We calculated the mean nearest-neighbour distance and density of 14 crystals that contain molybdenum with r2SCAN+SOC, using the unnamed plane-wave code, and collected the results in the table below. The mean atomic mass column is derived from the formula alone and is not part of the computed results.

| crystal | mean nearest-neighbour distance (Å) | mean atomic mass (u) | density (g/cm³) |
|---|---|---|---|
| IrMo3 (Pm-3n) | 2.56 | 120 | 13.000 |
| Mo4C3 (Cmmm) | 2.15 | 60 | 8.927 |
| VMoSiGe3 (Cm) | 2.62 | 65 | 7.593 |
| MoN (WC type) | 2.18 | 55 | 9.062 |
| ZrHfMoN3 (P3m1) | 2.20 | 68 | 9.925 |
| MoGe2 (I4/mmm) | 2.66 | 80 | 8.878 |
| Nb3Mo (Fm-3m) | 2.82 | 94 | 9.006 |
| Pd5Mo (P-62m) | 2.73 | 105 | 11.714 |
| Nb2V3Mo (R-3m) | 2.68 | 72 | 7.712 |
| MoSiGe (I4mm) | 2.61 | 66 | 7.672 |
| MoSiC2 (P3m1) | 1.93 | 37 | 5.290 |
| TaMoC2 (Pmm2) | 2.21 | 75 | 11.467 |
| ZrMo3N4 (Cmmm) | 2.15 | 54 | 8.596 |
| MoPbO4 (I4_1/a) | 1.92 | 61 | 6.804 |

The largest mean nearest-neighbour distance in the table belongs to Nb3Mo (2.82 Å), and the smallest to MoPbO4 (1.92 Å). Broadly speaking, the crystals whose mean nearest-neighbour distance is larger are also the ones whose mean atomic mass is higher. For Nb2V3Mo against IrMo3 it works the other way: the larger mean nearest-neighbour distance belongs to Nb2V3Mo (2.68 Å against 2.56 Å), but the mean atomic mass of Nb2V3Mo is lower (72 u against 120 u).